The table lists the density of states near the Fermi level and volume per atom of 8 crystals of space group P3m1, calculated with PBE in CP2K.

```
crystal    DOS within 0.2 eV of the Fermi level (states/eV per atom)  volume per atom (Å³)
TiMoC                                                            0.6                  12.7
Hf2WCN2                                                          0.5                  11.4
Ti2NbCN2                                                         0.4                  10.2
Nb2WCN2                                                          0.2                  10.8
AlGa2AsN2                                                        0.2                  14.8
Si2Ge3Pb                                                         0.1                  25.6
Si5C                                                             0.1                  16.9
Ga3Sb2P                                                          0.1                  27.1
```

At 27.1 Å³, the volume per atom of Ga3Sb2P is the largest in the set, and at 10.2 Å³, that of Ti2NbCN2 is the smallest. In most pairs, the crystal with the higher density of states near the Fermi level has the smaller volume per atom. The tendency fails for TiMoC and Ti2NbCN2. Although TiMoC has the higher density of states near the Fermi level, 0.6 states/eV per atom against 0.4 states/eV per atom, its volume per atom of 12.7 Å³ is larger than the 10.2 Å³ of Ti2NbCN2. Split by whether they contain carbon, the crystals differ in mean volume per atom: 12.4 Å³ for those 5, 22.5 Å³ for the others. PBE usually gives volumes slightly larger than measured, and so densities slightly too low.